Maximum zone-centre phonon frequency without LO shift, volume per atom and Young's modulus across crystals that contain ruthenium

The table below gives maximum zone-centre phonon frequency without LO shift, volume per atom and Young's modulus for 9 crystals that contain ruthenium, all calculated with PBE using Quantum ESPRESSO 7.5.

<table>
<tr><th>crystal</th><th>structure</th><th>max. phonon at Γ, no LO shift (cm⁻¹)</th><th>volume per atom (Å³)</th><th>Young's modulus (GPa)</th></tr>
<tr><td>RuSi</td><td>P2_13</td><td>433.17</td><td>13.3</td><td>262</td></tr>
<tr><td>Al2NiRu</td><td>P4/mmm</td><td>373.00</td><td>12.9</td><td>253</td></tr>
<tr><td>LiIn2Ru</td><td>Heusler</td><td>328.22</td><td>17.3</td><td>109</td></tr>
<tr><td>RuSb2</td><td>Pnnm</td><td>234.89</td><td>21.9</td><td>191</td></tr>
<tr><td>TiTaRu2</td><td>Heusler</td><td>212.83</td><td>15.3</td><td>200</td></tr>
<tr><td>TiNbRu2</td><td>Heusler</td><td>210.24</td><td>15.3</td><td>184</td></tr>
<tr><td>ScRu</td><td>CsCl type</td><td>208.21</td><td>16.5</td><td>145</td></tr>
<tr><td>NbRu3</td><td>Cu3Au type</td><td>196.48</td><td>14.7</td><td>336</td></tr>
<tr><td>RuGe</td><td>CsCl type</td><td>153.82</td><td>14.0</td><td>194</td></tr>
</table>

Crystals with a larger volume per atom mostly have a lower Young's modulus, though not in every case. One exception is RuSb2: its volume per atom is larger than that of ScRu (21.9 Å³ against 16.5 Å³), yet its Young's modulus is higher (191 GPa against 145 GPa). The highest Young's modulus in the table belongs to NbRu3 (336 GPa), the lowest to LiIn2Ru (109 GPa).